Summary: maximum atomic spin moment and density of states near the Fermi level of films with (110) faces

For 12 films with (110) faces I computed the maximum atomic spin moment and density of states near the Fermi level with r2SCAN in the unnamed code. The table gives the results. I used structures that had been relaxed beforehand with PBE.

```
crystal            crystal structure                     film  max. spin moment of an atom (μB)  DOS within 0.2 eV of the Fermi level (states/eV per atom)
SrEuO2(110)                   P4/mmm                    7.7 Å                               6.7                                                        0.5
Fe2NiRu(110)                  P4/mmm                    4.2 Å                               3.3                                                        0.8
FeCo(110)                          –  10 Å, Fe at the surface                               3.2                                                        0.4
Fe5Ni4Pt(110)                   Pmmm                    4.2 Å                               3.1                                                        0.9
FeCo3B2(110)                    Fmm2                    3.6 Å                               2.9                                                        0.4
CoPt(110)                     P4/mmm                    9.5 Å                               2.3                                                        0.8
ScTaFeCo(110)                   P4mm                    6.5 Å                               2.1                                                        0.7
TiFeB2(110)                   Pmn2_1                    8.0 Å                               1.9                                                        0.4
Al6Co5Ni5Cu4(110)                  –  10 Å, Cu at the surface                               1.8                                                        0.5
Nb2Ni5Mo3Si5(110)                  –  10 Å, Nb at the surface                               1.1                                                        0.6
Ni2PdPt(110)                    Pmmm                    8.7 Å                               1.1                                                        0.9
CoSi(110)                  CsCl type                   13.8 Å                               1.0                                                        0.2
```

In this table I see no clear relation between the maximum atomic spin moment and the density of states near the Fermi level. Of all entries, SrEuO2(110) shows the largest maximum atomic spin moment, at 6.7 μB, while the smallest maximum atomic spin moment belongs to CoSi(110), at 1.0 μB.